Take 12 crystals of space group P4/mmm. Their mean nearest-neighbour distance, shear modulus, minimum optical phonon frequency and bulk modulus, as listed below, were obtained from PET-OMat-S calculations in UPET 0.3.1.

```
crystal    mean nearest-neighbour distance (Å)  shear modulus (GPa)  min. optical phonon at Γ (cm⁻¹)  bulk modulus (GPa)
YSn2Pb                                    3.37                   17                               70                  52
Cd4Te2SeS                                 2.94                   25                              −71                  53
YAlAs2                                    2.81                   36                              −63                  78
LaVZn2                                    2.81                   21                               91                  54
HfAlPd6                                   2.77                   67                               56                 166
Ti2AlRu                                   2.69                   46                              176                 145
ZnPt                                      2.69                   63                              150                 171
In2Co                                     2.68                   43                               73                  89
Zn4Ni5Si                                  2.47                   57                               68                 149
Lu3InN4                                   2.35                  119                               82                 163
Mo2SiN                                    2.34                   44                             −325                 210
HfCrC2                                    2.20                  139                             −179                 232
```

The mean nearest-neighbour distance and the bulk modulus tend to go opposite ways. A larger mean nearest-neighbour distance usually comes with a lower bulk modulus. There can be exceptions. Compare HfAlPd6 with In2Co. The mean nearest-neighbour distance is 2.77 Å for HfAlPd6 and 2.68 Å for In2Co. The bulk modulus is 166 GPa for HfAlPd6 and 89 GPa for In2Co. So here the trend breaks, since the bulk modulus of HfAlPd6 is higher. The mean nearest-neighbour distance of LaVZn2 is 2.81 Å. That of HfAlPd6 is 2.77 Å, nearly the same. But their bulk modulus values, 54 GPa and 166 GPa, are clearly apart. In the table, YSn2Pb has the largest mean nearest-neighbour distance. That value is 3.37 Å. At the other end sits HfCrC2, with 2.20 Å. Here is how to read a minus sign in this table. It marks an imaginary phonon frequency. An imaginary frequency means the structure is not stable in this form.